This table lists the mean nearest-neighbour distance, bulk modulus, Young's modulus and lattice parameter b of 6 crystals of space group C222_1 that contain oxygen, calculated with MACE-MPA-0+D3(BJ) in MACE.

```
crystal    mean nearest-neighbour distance (Å)  bulk modulus (GPa)  Young's modulus (GPa)  b (Å)
Na2ZnPbO4                                2.059               59.40                  47.61  8.346
Na2ZnSnO4                                2.038               53.32                  39.19  8.046
Li2CdGeO4                                1.871               79.02                  79.98  8.122
Na2ZnSiO4                                1.843               72.44                  55.87  7.618
Li2CdSiO4                                1.793               80.02                  86.50  8.016
SnSiO4                                   1.693                9.37                  27.39  7.096
```

In general, a larger lattice parameter b is accompanied by a larger mean nearest-neighbour distance, with some exceptions. The tendency does not hold for Li2CdGeO4 and Na2ZnSnO4. Although the lattice parameter b of Li2CdGeO4 is larger (8.122 Å compared with 8.046 Å), its mean nearest-neighbour distance, 1.871 Å, is smaller than that of Na2ZnSnO4, 2.038 Å.